For 19 crystals of space group P6_3mc, the maximum atomic spin moments were calculated with r2SCAN using VASP 6.6.1. The values are given below. The crystal structures had been relaxed beforehand with PBE+U, a different method from the one used here. No calculation is needed for the mean atomic mass, which is fixed by the formula of each crystal.

```
crystal     mean atomic mass (u)  max. spin moment of an atom (μB)
Li2Ni3MoO8                  29.6                               1.2
V3Mn2O8                     30.1                               4.4
Cs6NiO4                     83.6                               1.6
MgCr3CdO8                   32.4                               2.2
NaVBe4O7                    17.1                               0.0
Mn2Cr3O8                    30.3                               4.3
Na2Cr3SnO8                  32.0                               2.7
CsKCrF6                     37.6                               1.9
TaCr3Ag2O8                  48.6                               2.9
Cs3VF8                      50.1                               0.0
K6MnO4                      32.1                               4.4
Rb6NiO4                     57.8                               1.6
Na6FeO4                     23.4                               3.9
Fe6SiO8                     32.7                               3.6
K6NiO4                      32.5                               1.6
MgZnCr3O8                   28.7                               2.2
Li2Ni3WO8                   35.8                               1.2
CsFeTe2O6                   54.0                               4.2
Cs3K3CoO4                   58.1                               2.5
```

Although the mean atomic mass is nearly equal for Li2Ni3MoO8 (29.6 u) and V3Mn2O8 (30.1 u), their maximum atomic spin moment differs clearly: 1.2 μB against 4.4 μB. When mean atomic mass is compared with maximum atomic spin moment, no clear pattern is found for these crystals. Averaged over the 3 crystals that contain manganese, the maximum atomic spin moment comes to 4.4 μB, while the other crystals give a mean of 2.1 μB.